Below are lattice parameter a and band gap of 14 crystals of space group Imm2 that contain arsenic. All values were calculated with PBEsol using Quantum ESPRESSO 7.5.

```
crystal,a (Å),band gap (eV)
AlIn2SbAs2,4.3007,0.00
Al3As2N,3.6903,0.00
TiWAsP,3.2660,0.00
Ga2In3SbAs4,4.2384,0.00
GaIn2SbAs2,4.3077,0.00
GaIn2Sb2As,4.3952,0.00
AlGa2As2N,3.7098,0.00
Al3AsN2,3.2653,0.00
Ga3AsN2,3.4310,0.00
In3AsN2,3.7259,0.00
Ga3In2As3P2,4.0422,0.26
Al2Ga3Sb3As2,4.2073,0.28
Al2InSbAs2,4.2008,0.53
Al2BSbAs2,3.8864,0.74
```

The lattice parameter a is largest for GaIn2Sb2As at 4.3952 Å and smallest for Al3AsN2 at 3.2653 Å. Lattice parameter a and band gap look unrelated across these entries. 7 entries contain antimony. Their lattice parameter a averages 4.2195 Å, compared with 3.5901 Å for the others. Al3AsN2 3.2653 Å, Ga3AsN2 3.4310 Å, In3AsN2 3.7259 Å. The lattice parameter a increases at every step down the group. Ga2In3SbAs4 and Al2InSbAs2 have nearly the same lattice parameter a, 4.2384 Å and 4.2008 Å, but clearly different band gaps, 0.00 eV and 0.53 eV.